### Calculated Poisson's ratio and formation energy for crystals that contain lutetium

I calculated the Poisson's ratio and formation energy of 8 crystals that contain lutetium with PBEsol in VASP 6.6.1, and the results are in the table below. The mean atomic mass is given by the formula alone, so it is not a calculated result.

```
crystal	structure	Poisson's ratio	formation energy (eV/atom)	mean atomic mass (u)
LuSc2InN4	P2/m	0.224	-1.4618	54.47
LuZrHf2	Pmm2	0.248	0.0313	155.79
CsLuF4	R-3m	0.302	-3.7105	63.98
LaLuV2O8	I-4m2	0.348	-3.1026	45.31
Lu2CdS4	spinel	0.350	-1.6969	84.37
LuB6	Pm-3m	0.354	-0.2774	34.26
LuAlNiRe	F-43m	0.361	-0.0464	111.71
LuScO3	P-3m1	0.386	-3.6422	53.58
```

The lowest Poisson's ratio belongs to LuSc2InN4, at 0.224. The highest belongs to LuScO3, at 0.386. Knowing the mean atomic mass of one of these crystals doesn't tell you much about its Poisson's ratio. Compare LuSc2InN4 and LuScO3. Their mean atomic masses are 54.47 u and 53.58 u, nearly equal, but their Poisson's ratios are 0.224 and 0.386. Keep in mind that these calculations say nothing about whether each crystal can actually be made. Some of them are known only on paper.